# The electronic permittivity, band gap, static permittivity and mean nearest-neighbour distance of crystals that contain iodine, calculated

For 13 crystals that contain iodine, the table shows electronic permittivity, band gap, static permittivity and mean nearest-neighbour distance. These are results of PBE calculations run in Quantum ESPRESSO 7.5.

```
crystal          electronic relative permittivity  band gap (eV)  static relative permittivity  mean nearest-neighbour distance (Å)
Ca2PI (R-3m)                                 5.92            1.7                         13.05                                2.994
AgI (wurtzite)                               5.06            1.4                          7.27                                2.869
Sr2H3I (P-3m1)                               4.55            2.1                         12.43                                2.668
BaI2 (fluorite)                              3.76            3.6                          9.38                                3.617
Na3IO (Pm-3m)                                3.67            2.0                          7.87                                2.562
Ba2IBrF2 (P4mm)                              3.37            4.4                         10.01                                2.969
RbIO3 (R3m)                                  3.36            2.9                          8.28                                2.094
RbI (CsCl type)                              3.15            3.3                          9.59                                3.886
CsNaI2 (P-3m1)                               3.07            3.5                          7.75                                3.487
Na3ICl2 (P-3m1)                              2.83            3.0                          7.73                                2.959
KI (rock salt)                               2.81            3.9                          5.90                                3.579
CsKI2 (P-3m1)                                2.78            3.8                          6.11                                3.704
RbI (rock salt)                              2.72            3.8                          5.71                                3.744
```

The static permittivity ranges from 5.71 for RbI (rock salt) to 13.05 for Ca2PI. Crystals with a higher electronic permittivity mostly have a higher static permittivity as well. Not every pair follows the tendency. AgI has a higher electronic permittivity than RbI (CsCl type) (5.06 and 3.15), but its static permittivity is lower (7.27 and 9.59).